# Values of volume per atom and formation energy across crystals of four elements

The table below holds the volume per atom and formation energy of 12 crystals of four elements, obtained from LDA calculations performed in SIESTA 5.4.2. LDA usually gives volumes slightly smaller than measured ones, and hence densities slightly too high. Whether each of these crystals can actually be made is not addressed by such calculations. Some are known only as hypothetical structures.

```
crystal       structure  volume per atom (Å³)  formation energy (eV/atom)
ZnSnAsP      I2_12_12_1                23.450                       −0.10
K3LiNb4O12          R3m                12.357                       −3.03
AlIn4Sb3P2         Imm2                29.084                       −0.13
Ti3V3Al2C4        P-3m1                11.302                       −0.77
Ta3Nb2VN6            P3                10.766                       −1.79
Sr2LiReO6          I4/m                11.505                       −2.94
Mo2Te2SeS          P3m1                21.164                       −0.53
TaNbW2S8           Pmm2                17.525                       −1.21
Pb4Bi2Te2S5        R-3m                27.083                       −0.61
RbZn2AsSe         I-4m2                27.261                       −0.32
MgZnAl4S8         F-43m                18.084                       −1.32
PdPtTeS            Pmm2                21.640                       −0.22
```

At the extremes of volume per atom lie AlIn4Sb3P2, with 29.084 Å³, and Ta3Nb2VN6, with 10.766 Å³. Crystals with a larger volume per atom tend to have a higher formation energy as well. The trend does not hold for K3LiNb4O12 and Ti3V3Al2C4. Although the volume per atom of K3LiNb4O12 is larger (12.357 Å³ versus 11.302 Å³), its formation energy, −3.03 eV/atom, is lower than that of Ti3V3Al2C4, −0.77 eV/atom. A mean volume per atom of 13.549 Å³ is found for the 3 crystals that contain niobium, against 21.175 Å³ for all others.